CP2K was used with LDA to calculate the density of states near the Fermi level and distance to the site's neighbours of 7 point defects in crystals that contain aluminium. The table gives the results.

| crystal | crystal structure | defect | DOS within 0.4 eV of the Fermi level (states/eV per atom) | mean distance to neighbours (Å) |
|---|---|---|---|---|
| Al2Cu | I4/mcm | 25% Ti | 0.42 | 2.633 |
| Al2GaAs3 | Immm | 10% Si | 0.42 | 2.557 |
| CaAl2 | cubic Laves | Pb-doped, cell of 48 atoms | 0.48 | 2.901 |
| ScAl3 | P4/mmm | 4.17% Ge, −1.5% biaxial strain in the (001) plane | 0.32 | 2.861 |
| AlGa2Sb2P | P3m1 | As-doped, cell of 24 atoms | 0.05 | 2.454 |
| Al2Ni | CdI2 type | Sn-doped, cell of 27 atoms | 0.42 | 2.550 |
| AlGaAsN | P3m1 | 25% C | 0.15 | 1.899 |

- The distance to the site's neighbours ranges from 1.899 Å for AlGaAsN with 25% C to 2.901 Å for Pb-doped CaAl2.
- In most pairs of crystals, the one with the larger distance to the site's neighbours also has the higher density of states near the Fermi level.
- ScAl3 with 4.17% Ge is an exception. Its distance to the site's neighbours is larger than that of Al2GaAs3 with 10% Si, 2.861 Å against 2.557 Å. Yet its density of states near the Fermi level is lower, 0.32 states/eV per atom against 0.42 states/eV per atom.
- The mean distance to the site's neighbours is 2.303 Å for the 3 crystals that contain gallium. It is 2.736 Å for the remaining ones.